### Calculated maximum atomic spin moment and gap between filled and empty levels of point defects in crystals that contain nitrogen

Below are calculated values for 16 point defects in crystals that contain nitrogen. The table gives the maximum atomic spin moment and gap between filled and empty levels, computed with PBEsol in GPAW. Before these calculations, the structures had been relaxed with PBE.

```
crystal,crystal structure,defect,max. spin moment of an atom (μB),gap between filled and empty levels (eV)
GaN,zinc blende,"Ga vacancy, cell of 31 atoms",0.23,0.351
Al5GaN6,Cm,5.56% C,0.18,0.036
Si2N2O,Cmc2_1,"Ge-doped, cell of 40 atoms",0.20,0.812
LiH2N,Fddd,12.5% Si,0.23,0.795
Li4IN,R-3m,"Li vacancy (6-fold site), cell of 23 atoms",0.15,0.000
Al2Ga3InN6,P3m1,"Ga vacancy (site 2 of 3), cell of 35 atoms",0.27,0.000
Si3Ge3N8,R3,"Ge vacancy, cell of 27 atoms",0.27,0.000
ZnSiN2,P3m1,"N vacancy (next to 1 Si), cell of 35 atoms",0.14,0.079
GaIn2N3,P3m1,"In vacancy (site 3 of 4), cell of 35 atoms",0.26,0.000
Si2GeN4,Pm,"Ge vacancy (site 1 of 2), cell of 27 atoms",0.31,0.000
Al2GaN3,P3m1,"Al vacancy (site 2 of 4), cell of 47 atoms",0.24,0.086
AlGa2N3,I-4m2,"N vacancy (next to 4 Ga), cell of 29 atoms",0.06,0.000
Si5GeN8,Pm,"N interstitial, cell of 29 atoms",0.29,0.837
Ge3N4,P6_3/m,"Ge vacancy, cell of 27 atoms",0.35,0.000
AlBN2,–,"N vacancy (next to 2 B), sheet, cell of 31 atoms",0.07,0.555
NaLiSi2Ge2N6,Cm,8.33% C,0.23,0.716
```

The data give no clear trend between the gap between filled and empty levels and the maximum atomic spin moment.